### Computed Poisson's ratio, Debye temperature and Young's modulus for crystals of space group Imma

Each row holds one of 17 crystals of space group Imma, together with its Poisson's ratio, Debye temperature and Young's modulus. The values come from PET-MAD-S 1.6 calculations run in UPET.

<table>
<tr><th>crystal</th><th>Poisson's ratio</th><th>elastic Debye temperature (K)</th><th>Young's modulus (GPa)</th></tr>
<tr><td>TiSnS4</td><td>0.2390</td><td>331</td><td>73.0</td></tr>
<tr><td>HfSnS4</td><td>0.2413</td><td>271</td><td>68.6</td></tr>
<tr><td>ZrHfIn2N4</td><td>0.2418</td><td>519</td><td>305.8</td></tr>
<tr><td>PtSnS4</td><td>0.2431</td><td>271</td><td>72.8</td></tr>
<tr><td>ZrAlPd</td><td>0.2493</td><td>435</td><td>210.0</td></tr>
<tr><td>SrSnSe2</td><td>0.2503</td><td>252</td><td>71.2</td></tr>
<tr><td>SnSeS</td><td>0.2550</td><td>251</td><td>62.9</td></tr>
<tr><td>HfSnTe2S2</td><td>0.2560</td><td>198</td><td>50.8</td></tr>
<tr><td>ZrSnSe4</td><td>0.2570</td><td>219</td><td>53.7</td></tr>
<tr><td>ZrAlAu</td><td>0.2601</td><td>340</td><td>177.8</td></tr>
<tr><td>TaNbC2</td><td>0.2611</td><td>513</td><td>334.5</td></tr>
<tr><td>Pb2SeS</td><td>0.2949</td><td>195</td><td>63.8</td></tr>
<tr><td>PtMoS4</td><td>0.2968</td><td>260</td><td>68.5</td></tr>
<tr><td>MgCuAg</td><td>0.2995</td><td>317</td><td>100.5</td></tr>
<tr><td>Zr2HfN4</td><td>0.3048</td><td>513</td><td>259.0</td></tr>
<tr><td>NbMo</td><td>0.3262</td><td>329</td><td>157.6</td></tr>
<tr><td>TaW</td><td>0.3297</td><td>258</td><td>186.9</td></tr>
</table>

A higher Debye temperature usually goes with a higher Young's modulus in this table, with some exceptions. Not every pair follows this. TiSnS4 has a higher Debye temperature than TaW, 331 K against 258 K, yet its Young's modulus is lower: 73.0 GPa against 186.9 GPa. At the top end of the Debye temperature range stands ZrHfIn2N4 with 519 K. The bottom end is Pb2SeS with 195 K. A close match in Debye temperature does not mean a close match in Young's modulus. PtMoS4 has 260 K and TaW 258 K, yet the Young's modulus is 68.5 GPa for the one and 186.9 GPa for the other.